Calculated lattice parameter a and density of crystals of space group Im-3m that contain cobalt

The table lists the lattice parameter a and density of 8 crystals of space group Im-3m that contain cobalt, calculated with PBE in VASP 6.6.1.

```
crystal    a (Å)  density (g/cm³)
Al3FeCo4    5.70             6.70
Zr4Co7Ge6   7.88             8.23
Hf4Co7Ge6   7.84            10.77
Ti4Co7Ge6   7.66             7.69
Ga4Co       5.57             6.50
HfAl3Co4    5.88             8.09
TiAl3Co4    5.76             6.32
CoW7        6.30            17.87
```

The highest density in the table belongs to CoW7 (17.87 g/cm³), the lowest to TiAl3Co4 (6.32 g/cm³). As a tendency, the lattice parameter a grows with the density across these crystals. Compare CoW7 and Zr4Co7Ge6: the density is 17.87 g/cm³ for CoW7 and 8.23 g/cm³ for Zr4Co7Ge6, yet the lattice parameter a of CoW7, 6.30 Å, is smaller than that of Zr4Co7Ge6, 7.88 Å. The series Ti4Co7Ge6 7.69 g/cm³, Zr4Co7Ge6 8.23 g/cm³, Hf4Co7Ge6 10.77 g/cm³ changes only one element, down its group, and the density increases each time.